## Point defects in crystals that contain oxygen and their calculated gap between filled and empty levels, distance to the site's neighbours and change in volume per atom

The following table gives calculated values of gap between filled and empty levels, distance to the site's neighbours and change in volume per atom for 10 point defects in crystals that contain oxygen. The calculations were carried out in the unnamed plane-wave code at the r2SCAN+rVV10 level.

| crystal | crystal structure | defect | gap between filled and empty levels (eV) | mean distance to neighbours (Å) | change in volume (%) |
|---|---|---|---|---|---|
| SnPb3O4 | I4mm | Cu-doped, cell of 32 atoms | 1.2 | 1.94 | −0.529 |
| TiNiO3 | R-3 | 25% Fe | 0.3 | 2.08 | 0.807 |
| FeSbO4 | Cmmm | Cl-doped, cell of 24 atoms | 0.0 | 2.37 | 6.241 |
| Ta2O5 | C2/c | Bi-doped, cell of 28 atoms | 2.2 | 2.08 | 1.446 |
| PbO2 | Pa-3 | Se-doped, cell of 24 atoms | 0.0 | 2.60 | 5.154 |
| Mg3Zn2O5 | I4/mmm | Cd-doped, cell of 50 atoms | 2.7 | 2.24 | 1.714 |
| Mg2Zn3O5 | R3m | 6.67% F | 0.0 | 2.15 | 2.240 |
| BaCaTi2O6 | Amm2 | Pb-doped, cell of 40 atoms | 2.6 | 2.81 | −1.540 |
| BiFeO3 | R3c | Te-doped, cell of 40 atoms | 0.0 | 2.14 | 3.027 |
| ZnO | zinc blende | Mn-doped, cell of 54 atoms | 0.2 | 2.02 | 0.412 |

A general tendency emerges from the data, in that a smaller gap between filled and empty levels is usually found in crystals with a larger change in volume per atom. Not all crystals follow the trend, as Cd-doped Mg3Zn2O5 and Cu-doped SnPb3O4 show. The change in volume per atom is larger for Cd-doped Mg3Zn2O5 (1.714 % versus −0.529 %), but the gap between filled and empty levels of Cd-doped Mg3Zn2O5, 2.7 eV, is larger than that of Cu-doped SnPb3O4, 1.2 eV. A second departure from this tendency appears for Bi-doped Ta2O5 and Mn-doped ZnO: although Bi-doped Ta2O5 has the larger change in volume per atom (1.446 % against 0.412 %), its gap between filled and empty levels of 2.2 eV is larger than the 0.2 eV found for Mn-doped ZnO.